# Formation energy, electronic permittivity, minimum direct gap and minimum optical phonon frequency across a set of crystals that contain chlorine

Below, formation energy, electronic permittivity, minimum direct gap and minimum optical phonon frequency for 10 crystals that contain chlorine. All of it was calculated in VASP at the PBEsol level.

| crystal | formation energy (eV/atom) | electronic relative permittivity | minimum direct gap (eV) | min. optical phonon at Γ (cm⁻¹) |
|---|---|---|---|---|
| Cs2BrCl (R-3m) | -1.954 | 2.58 | 4.50 | 47 |
| K4BrCl3 (R-3m) | -1.948 | 2.45 | 4.54 | 52 |
| K3BrCl2 (P-3m1) | -1.937 | 2.47 | 4.53 | 64 |
| Rb3BrCl2 (P-3m1) | -1.937 | 2.46 | 4.43 | 50 |
| NaLiCl2 (P4/mmm) | -1.819 | 2.77 | 5.45 | 47 |
| Na2BrCl (R-3m) | -1.751 | 2.76 | 4.16 | 92 |
| K3Sb2Cl9 (P321) | -1.397 | 3.42 | 2.57 | -51 |
| NaTlCl2 (P4/mmm) | -1.318 | 4.21 | 3.10 | 36 |
| CsClO4 (P4_2/nmc) | -0.785 | 2.23 | 5.67 | 33 |
| KS3Cl (R3m) | -0.373 | 4.17 | 1.54 | -66 |

As the minimum optical phonon frequency goes up, the formation energy mostly goes down. Compare Na2BrCl and Cs2BrCl. The minimum optical phonon frequency of Na2BrCl is higher (92 cm⁻¹ against 47 cm⁻¹), but its formation energy is higher (-1.751 eV/atom against -1.954 eV/atom). The minimum optical phonon frequency spans from KS3Cl, at -66 cm⁻¹, to Na2BrCl, at 92 cm⁻¹. Negative values in the phonon column are how imaginary frequencies are listed. Any such value means the structure is unstable in this form.